Reading a table of films with (001) faces: electron affinity and mean nearest-neighbour distance

The table below lists the electron affinity and mean nearest-neighbour distance of 8 films with (001) faces, all calculated with optB88-vdW in CP2K 2026.2.

```
crystal        crystal structure                    film  electron affinity (eV)  mean nearest-neighbour distance (Å)
PbSe(001)              rock salt                   9.3 Å                     3.9                                3.049
CsI3(001)                   Pnma                  10.1 Å                     4.6                                3.199
Ge5Se2O8(001)                  –  9 Å, Se at the surface                     5.3                                1.829
GeO2(001)                      –   9 Å, O at the surface                     6.2                                1.738
KVSe2(001)                  C2/c                   5.2 Å                     3.8                                2.562
HfO2(001)                 P2_1/c                   5.2 Å                     3.2                                1.972
TlBr(001)              rock salt                  13.5 Å                     2.9                                3.223
ZnWO4(001)                  P2/c                   9.9 Å                     4.8                                1.838
```

The largest electron affinity in the table belongs to GeO2(001), at 6.2 eV, and the smallest to TlBr(001), at 2.9 eV. The mean nearest-neighbour distance and the electron affinity broadly move in opposite directions: the crystals with a larger mean nearest-neighbour distance are, for the most part, those with a smaller electron affinity. Compare CsI3(001) with HfO2(001): CsI3(001) has the larger mean nearest-neighbour distance, 3.199 Å as against 1.972 Å, and yet its electron affinity (4.6 eV) is larger than that of HfO2(001) (3.2 eV). Of the crystals listed, 4 contain oxygen. Their mean electron affinity is 4.9 eV, against 3.8 eV for the others. Although CsI3(001) and TlBr(001) share practically the same mean nearest-neighbour distance (3.199 Å, 3.223 Å), their electron affinities of 4.6 eV and 2.9 eV are clearly apart.